Here we have 10 crystals of space group I4/mmm. For each one, the maximum zone-centre phonon frequency without LO shift, minimum optical phonon frequency and volume per atom were calculated with PBE in SIESTA 5.4.2.

```
crystal	max. phonon at Γ, no LO shift (cm⁻¹)	min. optical phonon at Γ (cm⁻¹)	volume per atom (Å³)
Sr2ZnN2	634.53	110	19.4
Mg3Cu2O5	535.51	114	9.7
WSi2	439.23	259	13.7
Al3Mo	372.25	191	15.3
Zr4As4C	354.86	-46	26.7
VNi2	267.93	192	11.7
BaRu2As2	261.19	77	21.9
Zr2Cu	216.07	133	19.3
CaMnSb2	200.20	-61	25.6
HfAu2	142.20	100	18.7
```

In the table, Zr4As4C has the largest volume per atom. That value is 26.7 Å³. At the other end sits Mg3Cu2O5, with 9.7 Å³. Put the minimum optical phonon frequency next to the volume per atom. Where the minimum optical phonon frequency is higher, the volume per atom is mostly smaller. Compare WSi2 with Mg3Cu2O5. The minimum optical phonon frequency is 259 cm⁻¹ for WSi2 and 114 cm⁻¹ for Mg3Cu2O5. The volume per atom is 13.7 Å³ for WSi2 and 9.7 Å³ for Mg3Cu2O5. So here the trend breaks, since the volume per atom of WSi2 is larger.

PBE usually gives volumes slightly larger than measured. So its densities come out slightly too low. If you see a negative phonon frequency below, read it as imaginary. Imaginary frequencies mean the structure is not stable. It would not stay in this form.